Results for crystals that contain silicon: mean nearest-neighbour distance and formation energy

Below are mean nearest-neighbour distance and formation energy for 11 crystals that contain silicon, as obtained from calculations with PBE in CP2K 2026.2. The column for mean atomic mass is computed from the formula alone.

| crystal | mean nearest-neighbour distance (Å) | formation energy (eV/atom) | mean atomic mass (u) |
|---|---|---|---|
| CoPdSi2 (Pmc2_1) | 2.32 | -0.488 | 55.4 |
| TaWSi4 (Cmmm) | 2.66 | -0.335 | 79.5 |
| SiPb3O8 (Cmmm) | 1.98 | -1.126 | 64.8 |
| TiCo6Si2Ge4 (P-6m2) | 2.42 | -0.286 | 57.6 |
| Si3Ge4Pb (P-43m) | 2.49 | 0.158 | 72.7 |
| Si8GeSn2C5 (Cm) | 2.02 | 0.469 | 37.2 |
| CoNi3Si8 (Pm-3m) | 2.33 | -0.372 | 38.3 |
| CoPt3Si8 (R-3m) | 2.41 | -0.403 | 72.4 |
| ZrTaSi2 (Immm) | 2.65 | -0.376 | 82.1 |
| Si6Ge5Sn (P31m) | 2.44 | 0.093 | 54.2 |
| Zr4CoPt3Si4 (Pm) | 2.54 | -1.089 | 93.5 |

- A higher mean atomic mass mostly goes with a larger mean nearest-neighbour distance in this table.
- Compared with CoNi3Si8, SiPb3O8 has a higher mean atomic mass (64.8 u against 38.3 u) but a smaller mean nearest-neighbour distance (1.98 Å against 2.33 Å), contrary to the tendency.
- Of all entries, TaWSi4 shows the largest mean nearest-neighbour distance (2.66 Å) and SiPb3O8 the smallest (1.98 Å).

Calculations of this type leave open whether these crystals can all be made. Some of them have so far existed only on paper.